The table lists the change in volume per atom and distance to the site's neighbours of 12 point defects in crystals that contain nitrogen, calculated with PBEsol in VASP.

```
crystal     crystal structure                      defect  change in volume (%)  mean distance to neighbours (Å)
Ti5NbC3N3                  Cm                    11.1% Se                  4.36                            2.401
Sc3In2N5                 R-3m                     6.67% S                  3.42                            2.496
Sc3AlN4                I4/mmm  Pb-doped, cell of 32 atoms                  3.63                            2.362
SiGe3Sn2N8                 Pm  Sb-doped, cell of 28 atoms                 -0.18                            2.059
Sc7AlN8                  C2/m   S-doped, cell of 32 atoms                  3.06                            2.394
GaAlN2                   P3m1                    12.5% Si                  7.78                            2.430
TiNb2MoN4               P-3m1                     6.25% C                  0.41                            2.174
MgSiN2                 Pna2_1                      25% Al                  2.92                            1.872
ZrHf2TiN4                Pmmm                     12.5% C                  1.09                            2.184
AlGaPN                   P3m1   S-doped, cell of 36 atoms                  0.13                            2.329
Al2InN3                  P3m1  Hg-doped, cell of 36 atoms                  2.76                            2.269
ZrHf3C2N2                Pmm2                     12.5% O                  0.14                            2.356
```

MgSiN2 with 25% Al shows the smallest distance to the site's neighbours, 1.872 Å, and Sc3In2N5 with 6.67% S the largest, 2.496 Å. Crystals with a larger distance to the site's neighbours mostly have a larger change in volume per atom as well. S-doped AlGaPN breaks the pattern relative to MgSiN2 with 25% Al. Its distance to the site's neighbours is larger (2.329 Å against 1.872 Å), and still its change in volume per atom is smaller (0.13 % against 2.92 %). The 3 crystals that contain scandium have a mean distance to the site's neighbours of 2.417 Å, the others one of 2.230 Å.